# Sheets that contain sulfur: ionisation energy, minimum direct gap and electron affinity

The following table contains the ionisation energy, minimum direct gap and electron affinity of 11 sheets that contain sulfur. All values are calculated, using PBE in GPAW 26.7.0. All calculations start from geometries relaxed with PBE+D3(BJ).

```
crystal                          form  ionisation energy (eV)  minimum direct gap (eV)  electron affinity (eV)
ZrS2      parallel, S over a deeper S                   6.346                     1.50                   5.452
Hf3Se2S4                     2 layers                   5.882                     0.84                   5.208
ZrSeS                    single layer                   5.725                     1.09                   5.222
PtSnS4                       3 layers                   5.970                     1.32                   4.912
HfSnS4                   single layer                   6.519                     0.94                   6.276
ZrHfS4                   single layer                   6.368                     1.12                   5.273
ZrHf2S6                  single layer                   6.360                     1.72                   5.204
WS2                      single layer                   5.692                     1.92                   3.772
Ga2SeS                       4 layers                   5.596                     1.48                   4.124
Cu2WS4                   single layer                   5.666                     1.93                   4.059
TiSeS                    single layer                   6.159                     0.86                   5.689
```

HfSnS4 shows the largest electron affinity, 6.276 eV, whereas WS2 shows the smallest, 3.772 eV. On the whole, the ionisation energy is higher where the electron affinity is larger, though the tendency is not strict. Comparing ZrSeS with PtSnS4 gives a counterexample. The electron affinity is larger for ZrSeS (5.222 eV against 4.912 eV), while the ionisation energy is lower (5.725 eV against 5.970 eV). Of the crystals in the table, 4 contain hafnium. Their mean electron affinity is 5.490 eV, while that of the other crystals is 4.747 eV.